Outward shift of the neighbours, maximum shift of a host atom and gap between filled and empty levels computed for point defects in crystals that contain magnesium

Below are outward shift of the neighbours, maximum shift of a host atom and gap between filled and empty levels of 7 point defects in crystals that contain magnesium. All values were calculated in VASP 6.6.1 with r2SCAN.

\begin{tabular}{lrrrrr}
\hline
crystal & crystal structure & defect & mean outward shift of neighbours (Å) & max. shift of a host atom (Å) & gap between filled and empty levels (eV) \\
\hline
MgSiN2 & Pna2\_1 & Si-on-Mg antisite, cell of 32 atoms & 0.091 & 0.776 & 2.558 \\
Mg4AsBr3Cl2 & P-62m & Cl-on-Br antisite, cell of 30 atoms & -0.082 & 0.131 & 2.652 \\
MgZnSe2 & R-3m & Mg-on-Zn antisite, cell of 28 atoms & 0.037 & 0.038 & 1.052 \\
MgZn3O4 & Amm2 & Zn-on-Mg antisite, cell of 32 atoms & 0.017 & 0.017 & 1.554 \\
Mg2Si & antifluorite & Mg vacancy, cell of 47 atoms & 0.106 & 0.187 & 0.000 \\
Mg4SiGeO8 & P3m1 & Mg vacancy (site 1 of 2), cell of 27 atoms & 0.132 & 0.167 & 0.000 \\
Mg2Zn3O5 & Cm & Mg-on-Zn antisite (site 1 of 3), cell of 30 atoms & -0.017 & 0.018 & 2.276 \\
\hline
\end{tabular}

A larger outward shift of the neighbours tends to go with a smaller gap between filled and empty levels, with some exceptions. Compared with the Zn-on-Mg antisite in MgZn3O4, the Si-on-Mg antisite in MgSiN2 has the larger outward shift of the neighbours (0.091 Å against 0.017 Å), yet its gap between filled and empty levels of 2.558 eV is larger than the 1.554 eV of the Zn-on-Mg antisite in MgZn3O4. The outward shift of the neighbours is largest for the Mg vacancy in Mg4SiGeO8 (0.132 Å) and smallest for the Cl-on-Br antisite in Mg4AsBr3Cl2 (-0.082 Å). Mean outward shift of the neighbours: 0.110 Å for the 3 crystals that contain silicon, -0.011 Å for the rest.